We consider 12 crystals of three elements. Their net spin moments per atom, given in the table, are results of PBEsol calculations carried out in GPAW. It should be mentioned that the crystal structures had been relaxed with rev-vdW-DF2 before these values were calculated. The column of mean atomic masses is derived from the formulas and not from the calculations.

| crystal | net moment per atom (μB) | mean atomic mass (u) |
|---|---|---|
| Fe2AsCl (P4mm) | 1.16 | 55.5 |
| MnZnO2 (P4mm) | 0.94 | 38.1 |
| MnFeSe2 (P-4m2) | 0.81 | 67.2 |
| MnBiO3 (cubic perovskite) | 0.74 | 62.4 |
| ScFeCl6 (R3) | 0.62 | 39.2 |
| Re2Te3Se (P3m1) | 0.15 | 139.0 |
| VMoSe4 (P-6m2) | 0.13 | 77.1 |
| Mn2BiBr (R3m) | 0.08 | 99.7 |
| CdNiO4 (Amm2) | 0.03 | 39.2 |
| FeClO (P2/c) | 0.00 | 35.8 |
| VClO (P2/c) | 0.00 | 34.1 |
| Mn2AsBr (R3m) | 0.00 | 66.2 |

Grouping the table, we obtain a mean net spin moment per atom of 0.65 μB for the 4 crystals that contain iron and of 0.26 μB for all others. No consistent connection between the net spin moment per atom and the mean atomic mass can be discerned in these data.